### Net spin moment per atom and degree of spin polarisation near the Fermi level of crystals that contain nickel

The net spin moment per atom and degree of spin polarisation near the Fermi level given here for 13 crystals that contain nickel were obtained by calculation, using vdW-DF-cx as implemented in SIESTA 5.4.2. Structural relaxation was done beforehand with PBE, and the values here were calculated on those structures. The mean atomic mass depends only on the formula and is listed for reference, not as a calculated result.

| crystal | structure | net moment per atom (μB) | mean atomic mass (u) | degree of spin polarisation (%) |
|---|---|---|---|---|
| CrNiC2O6 | R-3 | 0.200 | 23.07 | 100.0 |
| Mn3Co2Ni | P-3m1 | 2.178 | 56.90 | 78.1 |
| Fe3Ni2 | Immm | 1.798 | 56.98 | 52.8 |
| FeNi | P2/m | 1.624 | 57.27 | 58.6 |
| FeNi3 | Cu3Au type | 1.194 | 57.98 | 59.4 |
| Mn3Ni3Ge2 | Amm2 | 0.790 | 60.77 | 9.2 |
| Co5NiRu | Cm | 1.152 | 64.92 | 35.8 |
| CoNi3Pd2 | Amm2 | 0.751 | 74.64 | 76.6 |
| Co2NiRu3 | P-3m1 | 0.504 | 79.96 | 6.6 |
| NiPd | Pmmn | 0.511 | 82.56 | 80.3 |
| MnFe4Ni3Pt2 | Pm | 1.706 | 84.46 | 41.5 |
| Mn2NiAuSb2 | R3m | 1.496 | 101.51 | 55.2 |
| Ni3Pt2 | C2/m | 0.556 | 113.25 | 65.0 |

CrNiC2O6 has the highest degree of spin polarisation near the Fermi level in this set, 100.0 %, while Co2NiRu3 has the lowest, 6.6 %. In this table, the mean atomic mass and the degree of spin polarisation near the Fermi level show no clear relation to each other. Some of these crystals exist only on paper, and calculations of this kind do not show which of them can be made.